## Mean nearest-neighbour distance and surface energy of films with (110) faces

Below are the mean nearest-neighbour distance and surface energy of 8 films with (110) faces. They were calculated with SevenNet-l3i5. The program was SevenNet.

| crystal | crystal structure | film | mean nearest-neighbour distance (Å) | surface energy (J/m²) |
|---|---|---|---|---|
| PbBi(110) | P4/mmm | 9.8 Å | 3.3237 | 0.198 |
| BeNi(110) | CsCl type | 7.3 Å | 2.2403 | 2.235 |
| NaAgO(110) | half-Heusler | 10.1 Å | 2.2999 | 0.242 |
| CrAlMo(110) | I4mm | 10.8 Å | 2.5519 | 1.937 |
| CdO(110) | rock salt | 10.1 Å | 2.2998 | 1.141 |
| MnCoNiPt(110) | Pmm2 | 6.4 Å | 2.4467 | 1.655 |
| CoCuRu2(110) | Pmmm | 8.4 Å | 2.5382 | 1.951 |
| HfTaSi(110) | Fmmm | 6.7 Å | 2.6659 | 2.165 |

Knowing the mean nearest-neighbour distance of a crystal here says little about its surface energy. PbBi(110) has the largest mean nearest-neighbour distance in the table, at 3.3237 Å. BeNi(110) has the smallest, at 2.2403 Å.